For 10 crystals that contain hafnium, we calculated the mean nearest-neighbour distance, formation energy and density with PBE, using Quantum ESPRESSO. The results are collected in the following table. No calculation is involved in the mean atomic mass. It is fixed by the formula.

| crystal | mean nearest-neighbour distance (Å) | mean atomic mass (u) | formation energy (eV/atom) | density (g/cm³) |
|---|---|---|---|---|
| ZrHfVRe3 (P6_3mc) | 2.758 | 146.55 | −0.400 | 14.167 |
| HfWN2 (P-3m1) | 2.228 | 97.59 | −0.748 | 14.701 |
| Hf5CN4 (R-3m) | 2.271 | 96.05 | −1.604 | 13.399 |
| HfTiN (P-42_1m) | 2.121 | 80.12 | −1.241 | 9.453 |
| Zr2HfTaN4 (P4mm) | 2.238 | 74.74 | −1.522 | 10.651 |
| Hf2TiC3 (P-3m1) | 2.265 | 73.48 | −0.925 | 10.333 |
| HfO2 (P2_1/c) | 2.089 | 70.16 | −3.547 | 9.863 |
| HfMo2N3 (C2/m) | 2.189 | 68.74 | −0.730 | 10.681 |
| HfIrMo2O8 (C2/m) | 2.007 | 57.55 | −1.936 | 8.143 |
| HfV2H4 (I4_1/a) | 1.829 | 40.63 | −0.319 | 8.218 |

ZrHfVRe3 has the largest mean nearest-neighbour distance of all entries (2.758 Å), while HfV2H4 has the smallest (1.829 Å). In most cases, the crystal with the higher mean atomic mass also has the larger mean nearest-neighbour distance. This does not hold for HfWN2 and Hf2TiC3. The mean atomic mass of HfWN2 is higher (97.59 u against 73.48 u), but its mean nearest-neighbour distance of 2.228 Å is smaller than the 2.265 Å of Hf2TiC3.

PBE usually gives volumes slightly larger than measured, and so densities slightly too low.